The table below lists density of states near the Fermi level, work function and mean nearest-neighbour distance for 18 films with (110) faces that contain ruthenium. All values are calculated, using PBEsol in GPAW 26.7.0.

\begin{tabular}{lrrrrr}
\hline
crystal & crystal structure & film & DOS within 0.2 eV of the Fermi level (states/eV per atom) & work function (eV) & mean nearest-neighbour distance (Å) \\
\hline
TiRuO4(110) & I4\_1md & 6.9 Å & 0.78 & 6.32 & 1.8627 \\
CoRuSiGe(110) & P4mm & 4.4 Å & 1.15 & 4.92 & 2.3440 \\
Al4Co3Ru(110) & P4/mmm & 4.1 Å & 1.57 & 4.80 & 2.4484 \\
RuSi(110) & CsCl type & 12.4 Å & 0.31 & 5.05 & 2.4742 \\
NiRu(110) & P4/mmm & 7.2 Å & 1.72 & 5.09 & 2.4769 \\
Ru2SiGe(110) & P4/mmm & 6.3 Å & 0.61 & 4.87 & 2.4940 \\
Al2NiRu(110) & P4/mmm & 6.3 Å & 0.50 & 4.86 & 2.4942 \\
Al2CuRu(110) & Cmme & 8.6 Å & 0.51 & 4.72 & 2.5028 \\
Ti3Fe2Ru(110) & – & 12 Å, Ru at the surface & 0.63 & 4.78 & 2.5209 \\
TiNbRu2(110) & Heusler & 4.4 Å & 0.90 & 4.38 & 2.5347 \\
Ti2CuRu(110) & P4/mmm & 6.5 Å & 0.98 & 4.42 & 2.5564 \\
AlRu(110) & CsCl type & 8.4 Å & 0.87 & 4.75 & 2.5677 \\
TiRu(110) & CsCl type & 6.5 Å & 0.75 & 4.67 & 2.5936 \\
HfAlRu2(110) & – & 9 Å, Al at the surface & 0.57 & 4.66 & 2.6164 \\
Li2Hf3Ru5(110) & – & 11 Å, Li at the surface & 0.75 & 3.92 & 2.6578 \\
ScRu(110) & CsCl type & 11.2 Å & 0.83 & 4.15 & 2.7045 \\
HfRu(110) & – & 11 Å, Hf at the surface & 0.59 & 4.44 & 2.7216 \\
ZrRu(110) & CsCl type & 13.7 Å & 0.62 & 4.24 & 2.7414 \\
\hline
\end{tabular}

Of all these crystals, TiRuO4(110) has the largest work function and Li2Hf3Ru5(110) the smallest. The values are 6.32 eV and 3.92 eV. Crystals with a larger mean nearest-neighbour distance mostly have a smaller work function. It's a tendency, not a rule. TiRu(110) and TiNbRu2(110) go against this. TiRu(110) has the larger mean nearest-neighbour distance of the two (2.5936 Å against 2.5347 Å), but its work function is larger: 4.67 eV against 4.38 eV. Likewise for NiRu(110) and CoRuSiGe(110). For NiRu(110) the mean nearest-neighbour distance is 2.4769 Å, for CoRuSiGe(110) it is 2.3440 Å. So NiRu(110) has the larger mean nearest-neighbour distance. But the work function of NiRu(110) (5.09 eV) is larger than that of CoRuSiGe(110) (4.92 eV). Group the crystals by whether they contain hafnium. The 3 that do have a mean work function of 4.34 eV. The others come to 4.80 eV.